Here are 7 nitrogen vacancies in crystals that contain nitrogen with their outward shift of the neighbours, maximum atomic spin moment and maximum shift of a host atom. The values come from PBE calculations run in Quantum ESPRESSO.

| crystal | crystal structure | defect | mean outward shift of neighbours (Å) | max. spin moment of an atom (μB) | max. shift of a host atom (Å) |
|---|---|---|---|---|---|
| AlN | zinc blende | N vacancy, cell of 53 atoms | 0.01 | 0.0 | 0.0 |
| Ca2NF | R-3m | N vacancy, cell of 27 atoms | 0.12 | 0.0 | 0.3 |
| Si3N4 | P31c | N vacancy (site 2 of 4), cell of 27 atoms | −0.07 | 0.1 | 0.1 |
| ZnSiN2 | P3m1 | N vacancy (next to 1 Si), cell of 35 atoms | 0.03 | 0.1 | 0.3 |
| ScAl5N6 | R3 | N vacancy (site 2 of 4), cell of 23 atoms | −0.03 | 0.2 | 0.1 |
| CrN | I4/mmm | N vacancy, cell of 31 atoms | 0.01 | 2.1 | 0.0 |
| TiCrN2 | P4/mmm | N vacancy (next to 2 Cr and 4 Ti), cell of 31 atoms | 0.07 | 2.2 | 0.1 |

There is no clear trend linking maximum atomic spin moment to maximum shift of a host atom among these crystals.